Here we collect calculated values of the maximum zone-centre phonon frequency without LO shift, band gap and formation energy for 9 crystals of space group R-3m. Every value comes from PBEsol calculations run in VASP 6.6.1.

\begin{tabular}{lrrr}
\hline
crystal & max. phonon at Γ, no LO shift (cm⁻¹) & band gap (eV) & formation energy (eV/atom) \\
\hline
KBiF4 & 424.23 & 4.7 & -2.6001 \\
B6Bi & 970.75 & 0.8 & 0.1759 \\
AgBiSe2 & 155.11 & 0.9 & -0.2589 \\
CsNaH2 & 791.78 & 2.0 & -0.1187 \\
Mg6ZnO7 & 681.59 & 3.5 & -2.6191 \\
NaBiSe2 & 166.89 & 1.0 & -0.7260 \\
KBiTe2 & 129.67 & 1.1 & -0.5983 \\
BaPbBr6 & 159.71 & 0.0 & -1.1996 \\
Mg3ZnSe4 & 327.27 & 0.8 & -1.0380 \\
\hline
\end{tabular}

In this table there is no clear relation between the band gap and the maximum zone-centre phonon frequency without LO shift. Of the crystals listed, B6Bi has the highest maximum zone-centre phonon frequency without LO shift (970.75 cm⁻¹) and KBiTe2 the lowest (129.67 cm⁻¹). If we separate out the 3 crystals that contain selenium, their mean maximum zone-centre phonon frequency without LO shift comes to 216.42 cm⁻¹, compared with 526.29 cm⁻¹ for the rest.

With PBEsol, calculated band gaps tend to fall below the measured values.